## Computed density and volume per atom for crystals that contain silicon

Below are 10 crystals that contain silicon with their density and volume per atom. The values come from calculations with WC, run in GPAW 26.7.0.

```
crystal            density (g/cm³)  volume per atom (Å³)
SiSn (Imm2)                    4.3                 28.28
GaInCdSiAs4 (I-4)              5.3                 24.57
SiO2 (P6_222)                  2.4                 14.02
Pd2Si (P-62m)                  9.5                 14.01
Ru2SiGe (P2_1)                 9.2                 13.61
WSi2 (I4/mmm)                  9.9                 13.47
Si3Ge2C3 (Fmm2)                4.2                 13.23
ZrCo6Si5Ge (P6mm)              7.0                 12.00
GaSiCN (P3m1)                  4.7                 10.99
Si2GeN4 (Imma)                 4.9                  8.91
```

At 28.28 Å³, the volume per atom of SiSn is the largest here. The volume per atom of Si2GeN4, 8.91 Å³, is the smallest. The density and the volume per atom show no clear relation here. The density follows from two numbers: the mean atomic mass and the volume per atom. Divide the first by the second. For u and Å³, the factor 1.6605 converts to g/cm³. The mean volume per atom is 11.94 Å³ for the 4 crystals that contain germanium and 17.56 Å³ for the rest.